The table below gives formation energy, density and mean nearest-neighbour distance for 11 crystals of three elements. All values were obtained from PBE calculations carried out in Quantum ESPRESSO 7.5.

<table>
<tr><th>crystal</th><th>structure</th><th>formation energy (eV/atom)</th><th>density (g/cm³)</th><th>mean nearest-neighbour distance (Å)</th></tr>
<tr><td>Al2SiO5</td><td>Pnma</td><td>-2.910</td><td>3.132</td><td>1.6919</td></tr>
<tr><td>YHO2</td><td>Pmn2_1</td><td>-2.612</td><td>4.303</td><td>1.4831</td></tr>
<tr><td>WMoO6</td><td>P4mm</td><td>-2.034</td><td>5.398</td><td>1.8192</td></tr>
<tr><td>TiIn3O6</td><td>R3</td><td>-1.849</td><td>6.374</td><td>2.0750</td></tr>
<tr><td>HfPb4O6</td><td>R-3c</td><td>-1.575</td><td>9.804</td><td>2.2813</td></tr>
<tr><td>Hf2SN</td><td>Pmm2</td><td>-1.315</td><td>11.327</td><td>2.4110</td></tr>
<tr><td>PtRhO4</td><td>Cmmm</td><td>-0.608</td><td>9.134</td><td>1.9886</td></tr>
<tr><td>Al3As2N</td><td>P3m1</td><td>-0.399</td><td>3.590</td><td>2.1948</td></tr>
<tr><td>YAl8Au4</td><td>I4/mmm</td><td>-0.339</td><td>7.844</td><td>2.7081</td></tr>
<tr><td>InAlSb2</td><td>Cm</td><td>0.043</td><td>6.156</td><td>2.8555</td></tr>
<tr><td>Fe2Ni3Au3</td><td>P-4m2</td><td>0.072</td><td>13.031</td><td>2.6428</td></tr>
</table>

As a rule, though not without exceptions, the crystals with the larger mean nearest-neighbour distances also show the higher formation energies. An example that departs from the trend is HfPb4O6. Its mean nearest-neighbour distance of 2.2813 Å lies above the 1.9886 Å of PtRhO4, yet its formation energy is lower: -1.575 eV/atom against -0.608 eV/atom. The same kind of deviation appears for Hf2SN relative to Al3As2N, since Hf2SN combines a larger mean nearest-neighbour distance (2.4110 Å, compared with 2.1948 Å) with a lower formation energy (-1.315 eV/atom, compared with -0.399 eV/atom). Of all entries, Fe2Ni3Au3 shows the highest formation energy and Al2SiO5 the lowest, at 0.072 eV/atom and -2.910 eV/atom respectively. PBE usually gives volumes slightly larger than measured ones, and so densities that are slightly too low.